### Densities for a set of crystals that contain cobalt

This table holds the densities that I calculated for 12 crystals that contain cobalt. The calculations were done with PBEsol in Quantum ESPRESSO. The mean atomic mass is not a result of the calculations. It follows directly from the formula.

```
crystal	structure	mean atomic mass (u)	density (g/cm³)
MnFe2Co3Ni2	Pmmm	58	8.81
NbCo6Si3Ge3	P6mm	58	7.98
TiCo6Si2Ge4	P-6m2	58	7.90
MnAl4Co2Ni	P4/mmm	42	6.08
ZnCoAsBr	R3m	70	5.94
CoPd2Si6	Immm	49	5.59
CoSiC	half-Heusler	33	5.41
CaMnCoP2	I-4m2	43	5.11
Na2GaCoO4	C2/m	30	5.05
Co2Ni3Si10	I4/mmm	38	5.02
CoNi4Si10	Immm	38	4.95
KCoF3	P4/mmm	31	3.96
```

On the whole, a higher density goes with a higher mean atomic mass in this table. This does not hold for MnFe2Co3Ni2 and ZnCoAsBr. Although MnFe2Co3Ni2 has the higher density (8.81 g/cm³ against 5.94 g/cm³), its mean atomic mass of 58 u is lower than that of ZnCoAsBr, 70 u.

Although the atoms of ZnCoAsBr are heavier than those of MnFe2Co3Ni2, ZnCoAsBr is the less dense of the two. This follows from the volume per atom, which is 19.5 Å³ for ZnCoAsBr and 10.9 Å³ for MnFe2Co3Ni2. Since density is mean atomic mass over that volume, the extra room outweighs the extra mass. Comparing MnAl4Co2Ni with CoPd2Si6 gives another exception. MnAl4Co2Ni has the higher density, 6.08 g/cm³ compared with 5.59 g/cm³. Its mean atomic mass, however, is lower, with 42 u for MnAl4Co2Ni and 49 u for CoPd2Si6. The volume per atom of CoPd2Si6 is 14.5 Å³, that of MnAl4Co2Ni is 11.6 Å³. Because density is mean atomic mass divided by this volume, the roomier packing of CoPd2Si6 makes it the less dense crystal, even though its atoms are heavier.